### Crystals of space group P4/mmm compared by mean nearest-neighbour distance, maximum zone-centre phonon frequency without LO shift and elastic constant C11

Below are 7 crystals of space group P4/mmm with their mean nearest-neighbour distance, maximum zone-centre phonon frequency without LO shift and elastic constant C11, all calculated with PET-OMAD-S using UPET.

```json
[
  {"crystal": "Cd2AsH", "mean nearest-neighbour distance (Å)": 2.36, "max. phonon at Γ, no LO shift (cm⁻¹)": 590.83, "C11 (GPa)": 103.1},
  {"crystal": "Ta2SiC", "mean nearest-neighbour distance (Å)": 2.39, "max. phonon at Γ, no LO shift (cm⁻¹)": 504.22, "C11 (GPa)": 342.1},
  {"crystal": "TiAlMo2", "mean nearest-neighbour distance (Å)": 2.64, "max. phonon at Γ, no LO shift (cm⁻¹)": 361.76, "C11 (GPa)": 211.9},
  {"crystal": "NbAlIr2", "mean nearest-neighbour distance (Å)": 2.63, "max. phonon at Γ, no LO shift (cm⁻¹)": 359.42, "C11 (GPa)": 405.6},
  {"crystal": "Ti2TaAl5", "mean nearest-neighbour distance (Å)": 2.76, "max. phonon at Γ, no LO shift (cm⁻¹)": 328.72, "C11 (GPa)": 179.6},
  {"crystal": "Cu2AgPt", "mean nearest-neighbour distance (Å)": 2.60, "max. phonon at Γ, no LO shift (cm⁻¹)": 230.72, "C11 (GPa)": 284.2},
  {"crystal": "GaAgTeSe", "mean nearest-neighbour distance (Å)": 2.80, "max. phonon at Γ, no LO shift (cm⁻¹)": 164.81, "C11 (GPa)": 100.5}
]
```

Where the mean nearest-neighbour distance is larger, the maximum zone-centre phonon frequency without LO shift tends to be lower. TiAlMo2 breaks this tendency: its mean nearest-neighbour distance is larger than that of Cu2AgPt (2.64 Å against 2.60 Å), yet its maximum zone-centre phonon frequency without LO shift is higher (361.76 cm⁻¹ against 230.72 cm⁻¹). The mean nearest-neighbour distance ranges from 2.36 Å for Cd2AsH to 2.80 Å for GaAgTeSe.